### The electron affinity, minimum direct gap and ionisation energy of films that contain strontium from calculation

This table holds calculated electron affinity, minimum direct gap and ionisation energy for 12 films that contain strontium. The calculations used PBEsol and were run in the unnamed plane-wave code.

```
crystal            crystal structure                     film  electron affinity (eV)  minimum direct gap (eV)  ionisation energy (eV)
SrCaF4(110)                        –   8 Å, Ca at the surface                     1.2                      5.7                    6.89
SrCa2F6(10-10)                 P-3m1                    6.8 Å                     1.5                      6.2                    7.59
SrCl2(110)                  fluorite                    7.3 Å                     1.5                      4.4                    5.95
KSrCO3F(11-20)                 P-6m2                   10.5 Å                     1.7                      3.8                    5.51
Ra4Ba6Sr5S15(100)                  –  11 Å, Ra at the surface                     1.9                      1.7                    3.62
SrSO3(010)                    P2_1/m                   15.7 Å                     1.9                      3.9                    5.86
Sr2ZnAsP(110)                 Cmc2_1                   12.2 Å                     2.0                      0.7                    2.73
Ba6Sr5Ca4S15(100)                  –  11 Å, Ca at the surface                     2.8                      1.6                    4.29
SrCaCu2P2(11-20)               P-3m1                    6.0 Å                     3.5                      0.4                    3.91
SrCaTi2O6(100)                 I-42m                   10.8 Å                     3.7                      2.6                    6.32
SrSnS3(010)                     Pnma                    5.8 Å                     4.6                      1.6                    6.14
Sr2ScBiO6(11-20)                 R-3                   11.6 Å                     4.7                      1.3                    6.00
```

The minimum direct gap is largest for SrCa2F6(10-10) (6.2 eV) and smallest for SrCaCu2P2(11-20) (0.4 eV). Where the minimum direct gap is larger, the electron affinity is mostly smaller. SrCaTi2O6(100) does not follow this: its minimum direct gap is larger than that of Sr2ZnAsP(110) (2.6 eV against 0.7 eV), yet its electron affinity is larger (3.7 eV against 2.0 eV). The same kind of exception appears when I compare SrSnS3(010) with SrCaCu2P2(11-20). The minimum direct gap of SrSnS3(010) is 1.6 eV and that of SrCaCu2P2(11-20) is 0.4 eV, so SrSnS3(010) has the larger minimum direct gap. Even so, the electron affinity of SrSnS3(010) (4.6 eV) is larger than that of SrCaCu2P2(11-20) (3.5 eV). I split the table into the 3 crystals that contain fluorine and the others. The mean minimum direct gap is 5.2 eV in the first group and 2.0 eV in the second.